### Computed distance to the site's neighbours and change in volume per atom across tellurium-doped crystals

We calculated the distance to the site's neighbours and change in volume per atom for 16 tellurium-doped crystals using GFN1-xTB in tblite, and the results are gathered in the table.

```
crystal     crystal structure                                                               defect  mean distance to neighbours (Å)  change in volume (%)
AlP                  wurtzite                                           Te-doped, cell of 36 atoms                             2.66                 2.863
BeSe              zinc blende                                           Te-doped, cell of 54 atoms                             2.35                 1.035
InP                  wurtzite                                           Te-doped, cell of 36 atoms                             2.84                 2.154
AlGa2As2P                  Pm                                           Te-doped, cell of 24 atoms                             2.70                 4.552
AlGa7As8                   Pm                                           Te-doped, cell of 32 atoms                             2.75                 2.760
GaAs                   Cmc2_1  Te-doped, +1% biaxial strain in the (10-10) plane, cell of 32 atoms                             2.74                 2.414
In5As4P                   R3m                                           Te-doped, cell of 30 atoms                             2.85                 2.363
Al2AsP                     Pm                                           Te-doped, cell of 48 atoms                             2.63                 2.314
Al2Ga2SbP3                R3m                                           Te-doped, cell of 32 atoms                             2.64                 1.277
In2AsP                  P-4m2                                           Te-doped, cell of 32 atoms                             2.85                 2.590
B2PN                     P3m1                                           Te-doped, cell of 48 atoms                             2.14                 2.971
In7As4P3                   R3                                           Te-doped, cell of 28 atoms                             2.85                 2.123
CuI               zinc blende                                           Te-doped, cell of 32 atoms                             2.54                −0.959
Al4AsP3                  Amm2  Te-doped, −1.2% biaxial strain in the (001) plane, cell of 32 atoms                             2.63                 2.451
Sn                    diamond                                           Te-doped, cell of 32 atoms                             2.87                 0.512
GaAlAs2                    Cm                                           Te-doped, cell of 24 atoms                             2.66                 3.904
```

Of all entries, Te-doped AlGa2As2P has the largest change in volume per atom (4.552 %) and Te-doped CuI has the smallest change in volume per atom (−0.959 %). Knowing the change in volume per atom of a crystal here tells you little about its distance to the site's neighbours, because the two do not track each other in any clear way. The 9 crystals that contain arsenic have a mean change in volume per atom of 2.830 %. The others average 1.408 %.